This table holds minimum direct gap, formation energy and volume per atom of 9 crystals of space group Cm. None of it is measured. I calculated everything with PBE in GPAW. I took the mean atomic mass from the formula, not from the calculations.

| crystal | minimum direct gap (eV) | formation energy (eV/atom) | mean atomic mass (u) | volume per atom (Å³) |
|---|---|---|---|---|
| Si3Ge5 | 0.21 | 0.04 | 56 | 22.5 |
| Al2In2BP5 | 0.88 | −0.29 | 45 | 20.7 |
| Al3Ga4As7 | 0.80 | −0.40 | 63 | 23.8 |
| YAl2In3N6 | 0.94 | −0.57 | 48 | 14.3 |
| KNaPt4Se3S3 | 0.99 | −0.62 | 98 | 24.2 |
| Zn4TeSe3 | 0.82 | −0.64 | 78 | 24.9 |
| Zn2CdSe2S | 0.97 | −0.70 | 72 | 24.1 |
| MgZn3Cd2O6 | 0.58 | −1.47 | 45 | 13.7 |
| HfTi2GeO8 | 2.55 | −2.74 | 40 | 12.2 |

- Of all entries, Zn4TeSe3 has the largest volume per atom (24.9 Å³) and HfTi2GeO8 the smallest (12.2 Å³).
- A higher mean atomic mass tends to go with a larger volume per atom, though not in every case.
- YAl2In3N6 and Al2In2BP5 go against this. YAl2In3N6 has the higher mean atomic mass (48 u against 45 u), yet its volume per atom is smaller: 14.3 Å³ against 20.7 Å³.
- Crystals that contain selenium (3 of them) show a mean volume per atom of 24.4 Å³. The others show 17.9 Å³.

With PBE, calculated volumes usually exceed measured ones slightly, which makes densities slightly too low.